We calculate the density of states near the Fermi level and defect formation energy of 6 carbon vacancies with PBEsol in VASP 6.6.1, and the following table reports the results.

```
crystal,crystal structure,defect,DOS within 0.4 eV of the Fermi level (states/eV per atom),defect formation energy (eV)
TiC,R-3m,"C vacancy, +3% biaxial strain in the (111) plane, cell of 31 atoms",0.247,0.8
TaNbW2C4,P3m1,"C vacancy (next to 3 Nb and 3 W), cell of 31 atoms",0.346,0.6
Ti2CO,R-3m,"C vacancy, cell of 27 atoms",0.491,2.4
TaNbC2,Pmma,"C vacancy (next to 4 Nb and 2 Ta), cell of 31 atoms",0.403,0.1
Zr3HfCN3,Amm2,"C vacancy, cell of 31 atoms",0.301,1.8
YC6,P6_3/mmc,"C vacancy, cell of 41 atoms",0.216,2.3
```

The density of states near the Fermi level spans a range from 0.216 states/eV per atom for the C vacancy in YC6 to 0.491 states/eV per atom for the C vacancy in Ti2CO. Across the table, the density of states near the Fermi level and the defect formation energy vary without a recognizable pattern.

All defects here carry no charge. Their energies assume that atoms are exchanged with the pure elements.